### Surface energy, work function and density of states near the Fermi level for a set of films with (100) faces

Below are 18 films with (100) faces with their surface energy, work function and density of states near the Fermi level, all computed with PBE using ABINIT 10.8.3.

\begin{tabular}{lrrrrr}
\hline
crystal & crystal structure & film & surface energy (J/m²) & work function (eV) & DOS within 0.2 eV of the Fermi level (states/eV per atom) \\
\hline
BaSi(100) & Cmcm & 5.0 Å & 0.657 & 2.31 & 1.17 \\
Al4RuMo(100) & Cmmm & 9.1 Å & 1.555 & 4.34 & 0.88 \\
TiTaS2(100) & Imm2 & 8.2 Å & 1.508 & 3.83 & 0.81 \\
TiAl2(100) & Cmmm & 7.9 Å & 1.747 & 4.21 & 0.78 \\
InNi2Bi(100) & Pmn2\_1 & 6.1 Å & 0.863 & 4.34 & 0.77 \\
ZrGa3(100) & I4/mmm & 7.8 Å & 1.455 & 4.18 & 0.68 \\
HfTiSi2Ge2(100) & C2 & 4.4 Å & 1.247 & 4.22 & 0.66 \\
TiIrSi2(100) & Pmn2\_1 & 5.9 Å & 1.369 & 4.63 & 0.64 \\
TiPtSi2(100) & Pmn2\_1 & 4.0 Å & 1.118 & 4.62 & 0.63 \\
ZrInCuBi(100) & P4/nmm & 6.3 Å & 0.825 & 4.04 & 0.62 \\
ZrTiSi2(100) & Pmn2\_1 & 7.5 Å & 1.823 & 3.71 & 0.58 \\
ZrSi(100) & Pnma & 14.0 Å & 2.331 & 2.64 & 0.54 \\
ZrPtGe2(100) & Pmn2\_1 & 8.2 Å & 1.150 & 4.09 & 0.53 \\
Pt3Te2Se4(100) & C2/m & 10.1 Å & 0.617 & 5.28 & 0.51 \\
HfSi(100) & Pnma & 6.9 Å & 2.377 & 2.90 & 0.50 \\
AlGa(100) & Aem2 & 4.6 Å & 0.677 & 4.36 & 0.49 \\
InBi(100) & P4/nmm & 9.9 Å & 0.366 & 3.95 & 0.42 \\
WMoSi4(100) & C2/m & 15.7 Å & 2.404 & 4.49 & 0.31 \\
\hline
\end{tabular}

No crystal in the table exceeds WMoSi4(100) in surface energy (2.404 J/m²), and none falls below InBi(100) (0.366 J/m²). A plot of work function against surface energy for these crystals would show scatter rather than a trend.

With almost equal surface energies, 2.377 J/m² for HfSi(100) and 2.404 J/m² for WMoSi4(100), the two crystals still differ clearly in work function: 2.90 eV against 4.49 eV. The 3 crystals that contain indium have a mean surface energy of 0.685 J/m², the others one of 1.469 J/m².